Computed electron affinity, band gap and ionisation energy for sheets that contain sulfur

This section records the electron affinity, band gap and ionisation energy calculated for 9 sheets that contain sulfur. All values came from HSE06 calculations carried out in VASP. Before these calculations, the structures had been relaxed using PBE+D3(BJ).

```
crystal,form,electron affinity (eV),band gap (eV),ionisation energy (eV)
Cu2WS4,3 layers,4.082,2.37,6.450
SnS2,"turned 180°, S over a deeper S",5.044,2.26,7.301
WS2,2 layers,3.704,1.99,5.660
Hf3SeS5,single layer,4.856,1.88,6.731
PtSnS4,3 layers,4.856,1.78,6.632
Pt3SnS8,2 layers,4.710,1.67,6.379
MoS2,3 layers,4.114,1.59,5.707
HfTiS4,single layer,5.393,1.12,6.515
Sb4Se3S3,single layer,4.815,1.07,5.885
```

A larger electron affinity was usually found in the crystals whose ionisation energy was higher. Compared with Sb4Se3S3, Cu2WS4 had a higher ionisation energy, 6.450 eV against 5.885 eV, and yet a smaller electron affinity, 4.082 eV against 4.815 eV, contrary to the tendency. Although their ionisation energy was almost identical, 6.450 eV for Cu2WS4 and 6.515 eV for HfTiS4, the two differed clearly in electron affinity, with 4.082 eV against 5.393 eV.